## Band gaps of crystals of three elements

Here we compare band gaps for 13 crystals of three elements. The values come from calculations with WC, run in SIESTA 5.4.2. Unlike the other values, the mean atomic mass is not computed. It is read off the formula.

```
crystal               mean atomic mass (u)  band gap (eV)
YScO3 (P3m1)                         36.37          3.614
LiScPd2 (P4/mmm)                     66.18          0.000
ZnBe3Se4 (P3m1)                      51.04          2.729
VFeSb (half-Heusler)                 76.18          0.325
GeSn3O8 (Immm)                       46.40          0.284
SiC2N4 (Pn-3m)                       15.45          4.023
Ti2Al3Co (P4mm)                      39.27          0.000
ZrGeO4 (P-4m2)                       37.98          0.807
ZnSiN2 (P3m1)                        30.37          0.784
TaNb3Bi4 (Pmm2)                     161.95          0.000
ZrSiC2 (P3m1)                        35.83          0.845
Ca3SbAs (Pm-3m)                      63.38          0.440
Cu7AuO4 (P2/m)                       58.82          0.324
```

Band gap and mean atomic mass tend to move in opposite directions. Where the band gap is larger, the mean atomic mass is mostly lower. VFeSb goes against this. Its band gap is larger than that of Ti2Al3Co, 0.325 eV against 0.000 eV. Yet its mean atomic mass is higher: 76.18 u against 39.27 u.